We report the distance to the site's neighbours and change in volume per atom of 10 antimony-doped crystals that contain tin, calculated at the PBE level with GPAW.

| crystal | crystal structure | defect | mean distance to neighbours (Å) | change in volume (%) |
|---|---|---|---|---|
| Si6SnC | R3m | Sb-doped, cell of 32 atoms | 2.725 | 5.1 |
| SiGe4Sn | P3m1 | Sb-doped, cell of 24 atoms | 2.722 | 3.3 |
| SiGe2Sn | I-42d | Sb-doped, cell of 32 atoms | 2.745 | 2.6 |
| GeSn | P3m1 | Sb-doped, cell of 24 atoms | 2.779 | 2.4 |
| CdSnF6 | R-3 | Sb-doped, cell of 32 atoms | 2.037 | 2.2 |
| Si2Ge3Sn | P3m1 | Sb-doped, cell of 36 atoms | 2.717 | 2.0 |
| Ge5Sn | I-4m2 | Sb-doped, cell of 30 atoms | 2.689 | 1.0 |
| Ge4Sn | R3m | Sb-doped, cell of 30 atoms | 2.687 | 0.7 |
| BeSnAs2 | R3m | Sb-doped, cell of 28 atoms | 2.676 | 0.4 |
| Si3Ge4Sn | Amm2 | Sb-doped, −2% biaxial strain in the (001) plane, cell of 32 atoms | 2.629 | 0.4 |

On the whole, the data show a positive tendency, with a larger distance to the site's neighbours mostly found alongside a larger change in volume per atom. One exception is Sb-doped CdSnF6 relative to Sb-doped Ge4Sn. The change in volume per atom is 2.2 % for Sb-doped CdSnF6 and 0.7 % for Sb-doped Ge4Sn, but the distance to the site's neighbours of Sb-doped CdSnF6, 2.037 Å, is smaller than the 2.687 Å of Sb-doped Ge4Sn. A further exception is found for Sb-doped Si6SnC and Sb-doped GeSn: Sb-doped Si6SnC has the larger change in volume per atom of the two (5.1 % against 2.4 %), yet its distance to the site's neighbours (2.725 Å) is smaller than that of Sb-doped GeSn (2.779 Å). The mean change in volume per atom is 2.7 % for the 5 crystals that contain silicon and 1.3 % for all others.